## Table of mean nearest-neighbour distance and density for crystals that contain sulfur

For 10 crystals that contain sulfur we calculated the mean nearest-neighbour distance and density with PBE+D3(BJ) in the unnamed code, and the results are gathered in the table below.

| crystal | structure | mean nearest-neighbour distance (Å) | density (g/cm³) |
|---|---|---|---|
| GeS2 | Ibam | 2.245 | 3.0 |
| ReWS4 | P-6m2 | 2.402 | 8.0 |
| TiVW2Te3S5 | Cm | 2.459 | 7.1 |
| TaNbWSe2S4 | Cm | 2.463 | 7.2 |
| Ti4Se3S5 | P3m1 | 2.470 | 4.2 |
| Ta2W2Se5S3 | P3m1 | 2.511 | 8.6 |
| NbSeS | P3m1 | 2.519 | 5.7 |
| Hf3WSe3S5 | Pm | 2.526 | 7.3 |
| ZrSnS4 | P2/m | 2.557 | 4.2 |
| Zr2Se3S | P3m1 | 2.641 | 5.3 |

No clear trend links the mean nearest-neighbour distance to the density in the data shown here. TaNbWSe2S4 and Ti4Se3S5 match closely in mean nearest-neighbour distance (2.463 Å versus 2.470 Å) but are well apart in density, where TaNbWSe2S4 has 7.2 g/cm³ and Ti4Se3S5 has 4.2 g/cm³.